Crystals that contain tellurium, calculated Poisson's ratio, mean nearest-neighbour distance and elastic constant C11

We ran LDA calculations in CP2K for 10 crystals that contain tellurium and report their Poisson's ratio, mean nearest-neighbour distance and elastic constant C11 in the following table. Calculations of this kind do not show whether all of these crystals can be made, and some of them exist only on paper.

| crystal | Poisson's ratio | mean nearest-neighbour distance (Å) | C11 (GPa) |
|---|---|---|---|
| Hg4TeSe3 (P3m1) | 0.3797 | 2.654 | 72.35 |
| ScBiTe2S (R3m) | 0.2481 | 2.816 | 94.70 |
| GeSb2Te3Se (R3m) | 0.2374 | 2.909 | 92.85 |
| Sn2TeSeS2 (P3m1) | 0.3191 | 2.678 | 94.35 |
| BiSbTe2Se (R3m) | 0.2480 | 2.983 | 89.47 |
| B2TeC (P3m1) | 0.2593 | 1.791 | 308.79 |
| Mo2TeSeS2 (R3m) | 0.2322 | 2.468 | 207.73 |
| Ge3Te2S (I4/mmm) | 0.2075 | 2.739 | 118.95 |
| MoTeSe (R3m) | 0.2164 | 2.584 | 163.70 |
| BiSbTe3 (R3m) | 0.2454 | 3.051 | 83.47 |

As a rule, the elastic constant C11 tends to be lower where the mean nearest-neighbour distance is larger. Against the tendency, the elastic constant C11 of ScBiTe2S is higher than that of Hg4TeSe3 (94.70 GPa against 72.35 GPa), even though ScBiTe2S has the larger mean nearest-neighbour distance (2.816 Å against 2.654 Å). The largest mean nearest-neighbour distance belongs to BiSbTe3, at 3.051 Å. The smallest belongs to B2TeC, at 1.791 Å.